**Band gaps for a set of crystals of space group C2/m**

Using PBE0@PBE in GPAW 26.7.0, I worked out the band gaps for 9 crystals of space group C2/m, and these calculated values make up the table below. The geometries come from an earlier relaxation with PBEsol. The mean atomic mass is fixed by the formula, so it is not one of the calculated results.

| crystal | mean atomic mass (u) | band gap (eV) |
|---|---|---|
| Pb5Te2Se3 | 152.8 | 1.212 |
| Sr2CdTeO6 | 51.1 | 3.964 |
| NaTlSb2Te4 | 122.7 | 1.284 |
| NaTlSb2Se4 | 98.3 | 1.097 |
| NaTlSb2S4 | 74.9 | 1.296 |
| HfGa4O8 | 45.0 | 5.387 |
| Mg2CdC3N6 | 23.4 | 4.939 |
| Si | 28.1 | 1.368 |
| Ga4SnO8 | 40.4 | 4.630 |

The band gap is largest for HfGa4O8, at 5.387 eV, and smallest for NaTlSb2Se4, at 1.097 eV. On the whole, crystals with a higher mean atomic mass have a smaller band gap, although the pattern is not perfect. HfGa4O8 goes against this. Its mean atomic mass is higher than that of Si (45.0 u against 28.1 u), yet its band gap is larger (5.387 eV against 1.368 eV).